For 18 single layers, electron affinity and ionisation energy were calculated with LDA in PySCF, and the table gives the results. The structures used here had been relaxed with PBEsol.

| crystal | electron affinity (eV) | ionisation energy (eV) |
|---|---|---|
| Sn2SeS | 3.673 | 4.63 |
| CrAlBr6 | 4.996 | 6.63 |
| CdI2 | 4.060 | 6.48 |
| SnAsSe3 | 4.653 | 5.28 |
| NbReW2S8 | 4.477 | 5.62 |
| Zn2PCl | 4.345 | 4.41 |
| TiCrCl6 | 5.361 | 5.39 |
| HfSnS4 | 6.768 | 6.89 |
| LiBiBr4 | 4.922 | 7.42 |
| MoS2 | 4.353 | 6.18 |
| CdBi2S4 | 5.624 | 6.56 |
| HfSn3S8 | 6.369 | 7.11 |
| HfS2 | 5.538 | 6.71 |
| HgGeBr6 | 5.661 | 7.00 |
| GeS | 3.784 | 5.01 |
| CrGaBr6 | 5.131 | 6.65 |
| TiTeSe | 5.460 | 5.48 |
| Pb2SeS | 3.497 | 4.71 |

Broadly, ionisation energy rises with electron affinity. The tendency fails for CdBi2S4 and LiBiBr4: electron affinity 5.624 eV against 4.922 eV, ionisation energy 6.56 eV against 7.42 eV. The crystal with the larger electron affinity, CdBi2S4, has the lower ionisation energy. Ionisation energy values of 5.28 eV for SnAsSe3 and 6.48 eV for CdI2 give another exception: the ionisation energy of SnAsSe3 is lower, although its electron affinity is larger (4.653 eV against 4.060 eV). For Zn2PCl and MoS2 the electron affinities are nearly equal, 4.345 eV and 4.353 eV, while the ionisation energies differ clearly, 4.41 eV and 6.18 eV.